The following table reports the Young's modulus, formation energy and longitudinal speed of sound of 7 crystals of four elements. All values were computed at the PBEsol level with VASP.

```
crystal     structure  Young's modulus (GPa)  formation energy (eV/atom)  longitudinal speed of sound (km/s)
LaSc2S4I       P4/mmm                  39.25                     −1.8099                               4.658
CuSeCN            R3m                  40.55                      0.2860                               4.310
GaInAg2Te4        I-4                  43.40                     −0.2228                               3.367
AlGa3SbP3        P3m1                  92.59                     −0.2621                               5.323
Li4Zn4AsP3      P-43m                 124.73                     −0.5350                               5.833
NbAlPb2O6       Fm-3m                 244.88                     −2.2620                               5.983
BaTi2SnO6      P4/mmm                 247.98                     −2.7637                               7.184
```

The formation energy ranges from −2.7637 eV/atom for BaTi2SnO6 to 0.2860 eV/atom for CuSeCN. The data indicate an inverse tendency: where the longitudinal speed of sound is higher, the formation energy is mostly lower. An exception is CuSeCN: its longitudinal speed of sound (4.310 km/s) is higher than that of GaInAg2Te4 (3.367 km/s), yet its formation energy (0.2860 eV/atom) is higher than that of GaInAg2Te4 (−0.2228 eV/atom).